### Work function, density of states near the Fermi level and maximum atomic spin moment across films with (001) faces

Below are the work function, density of states near the Fermi level and maximum atomic spin moment of 9 films with (001) faces, all computed with r2SCAN using VASP 6.6.1. The structures were relaxed beforehand with PBEsol, a different method.

<table>
<tr><th>crystal</th><th>crystal structure</th><th>film</th><th>work function (eV)</th><th>DOS within 0.2 eV of the Fermi level (states/eV per atom)</th><th>max. spin moment of an atom (μB)</th></tr>
<tr><td>HfTiZn(001)</td><td>–</td><td>11 Å, Hf at the surface</td><td>4.35</td><td>0.67</td><td>0.17</td></tr>
<tr><td>FeB4(001)</td><td>Pnnm</td><td>7.5 Å</td><td>5.26</td><td>0.20</td><td>1.19</td></tr>
<tr><td>Ti2CrN3(001)</td><td>Immm</td><td>13.2 Å</td><td>3.29</td><td>0.33</td><td>2.55</td></tr>
<tr><td>CoNi(001)</td><td>Fd-3m</td><td>6.9 Å</td><td>4.67</td><td>1.11</td><td>2.02</td></tr>
<tr><td>FeCo(001)</td><td>P2/c</td><td>3.4 Å</td><td>4.22</td><td>0.72</td><td>3.03</td></tr>
<tr><td>MnFe2(001)</td><td>Fmmm</td><td>17.9 Å</td><td>4.98</td><td>0.88</td><td>2.62</td></tr>
<tr><td>Ni5Pd(001)</td><td>P2/m</td><td>12.2 Å</td><td>4.81</td><td>1.20</td><td>0.87</td></tr>
<tr><td>FeNi2(001)</td><td>P2/m</td><td>18.1 Å</td><td>5.01</td><td>0.80</td><td>3.10</td></tr>
<tr><td>VO2(001)</td><td>P4_2/mnm</td><td>7.0 Å</td><td>5.06</td><td>0.33</td><td>0.99</td></tr>
</table>

FeNi2(001) has the largest maximum atomic spin moment in the table, 3.10 μB, and HfTiZn(001) the smallest maximum atomic spin moment, 0.17 μB. Across these crystals, density of states near the Fermi level and maximum atomic spin moment do not follow each other in any clear way. Averaged over the 4 crystals that contain iron, the maximum atomic spin moment is 2.48 μB. For the others it is 1.32 μB.